### Tin-doped crystals that contain oxygen: change in volume per atom, maximum gap near the Fermi level, distance to the site's neighbours and substitution energy

For 12 tin-doped crystals that contain oxygen I ran PBEsol calculations in VASP. The table gives the resulting change in volume per atom, maximum gap near the Fermi level, distance to the site's neighbours and substitution energy.

```
crystal    crystal structure                                                                defect  change in volume (%)  max. gap near the Fermi level (eV)  mean distance to neighbours (Å)  substitution energy (eV)
In2Ge2O7               Fd-3m                                            Sn-doped, cell of 44 atoms                  0.81                                0.93                           2.1319                     1.075
AlGaIn2O6              P-6m2                                            Sn-doped, cell of 30 atoms                  1.20                                1.54                           2.1181                     0.961
ScAlBi2O6                R-3                                            Sn-doped, cell of 40 atoms                 −0.45                                1.00                           2.3016                     0.551
SiO2                P4_32_12                                            Sn-doped, cell of 24 atoms                  4.27                                4.02                           1.9299                     4.751
AlBiO3                   R3c                                            Sn-doped, cell of 40 atoms                 −0.41                                1.27                           2.3109                     0.668
PbAs2O6                P-31m                                            Sn-doped, cell of 27 atoms                  0.05                                1.98                           2.0641                     0.419
Na3SbO4                P-43n                                            Sn-doped, cell of 32 atoms                  0.29                                2.17                           1.9725                     2.201
MgZn5O6                   Cm                                            Sn-doped, cell of 36 atoms                  2.37                                1.17                           2.2366                     1.345
Ga4GeO8                 C2/m                                            Sn-doped, cell of 26 atoms                  5.29                                1.75                           2.0929                     2.074
AlGaCu2O4              P-3m1  Sn-doped, −1.2% biaxial strain in the (0001) plane, cell of 32 atoms                  2.09                                0.89                           2.0588                     6.539
Ba2SiO4                 Pnma                                            Sn-doped, cell of 28 atoms                  5.15                                3.41                           1.9483                     5.691
HfTi3O8                   P2                                            Sn-doped, cell of 24 atoms                  1.76                                2.77                           2.0730                     4.223
```

A larger distance to the site's neighbours tends to go with a lower substitution energy, though not in every case. Sn-doped MgZn5O6 and Sn-doped PbAs2O6 go against this. Sn-doped MgZn5O6 has the larger distance to the site's neighbours (2.2366 Å against 2.0641 Å), yet its substitution energy is higher: 1.345 eV against 0.419 eV. Sn-doped PbAs2O6 and Sn-doped HfTi3O8 have nearly the same distance to the site's neighbours, 2.0641 Å and 2.0730 Å, but clearly different substitution energies: 0.419 eV and 4.223 eV. All defects here are neutral. Their energies refer to exchange of atoms with the pure elements.